Calculated Poisson's ratio, mean nearest-neighbour distance and bulk modulus of crystals that contain zirconium

Each of the 6 crystals that contain zirconium in the table has its Poisson's ratio, mean nearest-neighbour distance and bulk modulus from a calculation with PBE, run in ABINIT.

```json
[
  {"crystal": "ZrAl3 (Cu3Au type)", "Poisson's ratio": 0.2366, "mean nearest-neighbour distance (Å)": 2.901, "bulk modulus (GPa)": 103},
  {"crystal": "BaZrO3 (cubic perovskite)", "Poisson's ratio": 0.2431, "mean nearest-neighbour distance (Å)": 2.291, "bulk modulus (GPa)": 149},
  {"crystal": "ZrCoAs (half-Heusler)", "Poisson's ratio": 0.2720, "mean nearest-neighbour distance (Å)": 2.529, "bulk modulus (GPa)": 151},
  {"crystal": "BaCaZr2O6 (Fm-3m)", "Poisson's ratio": 0.2571, "mean nearest-neighbour distance (Å)": 2.267, "bulk modulus (GPa)": 153},
  {"crystal": "ZrCoP (half-Heusler)", "Poisson's ratio": 0.2897, "mean nearest-neighbour distance (Å)": 2.470, "bulk modulus (GPa)": 166},
  {"crystal": "ZrTi2B6 (R-3m)", "Poisson's ratio": 0.1287, "mean nearest-neighbour distance (Å)": 1.990, "bulk modulus (GPa)": 245}
]
```

There is a tendency for the mean nearest-neighbour distance to be smaller in crystals whose bulk modulus is higher. The tendency does not hold for ZrCoAs and BaZrO3. The bulk modulus of ZrCoAs is higher (151 GPa against 149 GPa), but its mean nearest-neighbour distance is larger (2.529 Å against 2.291 Å).